### Calculated density and mean nearest-neighbour distance of crystals that contain yttrium

We calculate the density and mean nearest-neighbour distance of 8 crystals that contain yttrium. We use MACE-MPA-0 and run the calculations in MACE. The table below shows the results. The formula fixes the mean atomic mass. The calculations do not produce it.

```
crystal	mean atomic mass (u)	density (g/cm³)	mean nearest-neighbour distance (Å)
YHF (half-Heusler)	36.30	4.40	2.3722
LuYO3 (R32)	62.37	7.27	2.2174
YTaSi2 (Pmc2_1)	81.51	7.54	2.5785
La3YN4 (Pm-3m)	70.21	6.55	2.6111
YGaIn2N4 (Pmm2)	55.54	7.21	2.2657
YScO3 (Pnma)	36.37	4.82	2.1314
YRh2 (cubic Laves)	98.24	8.94	2.8396
YGaO3 (I4/mcm)	41.33	6.05	2.0413
```

YGaO3 shows the smallest mean nearest-neighbour distance, 2.0413 Å. YRh2 shows the largest, 2.8396 Å. Crystals with a larger mean nearest-neighbour distance mostly have a higher mean atomic mass as well. An exception is YHF against LuYO3: YHF has the larger mean nearest-neighbour distance of the two (2.3722 Å against 2.2174 Å), yet its mean atomic mass of 36.30 u is lower than that of LuYO3 (62.37 u).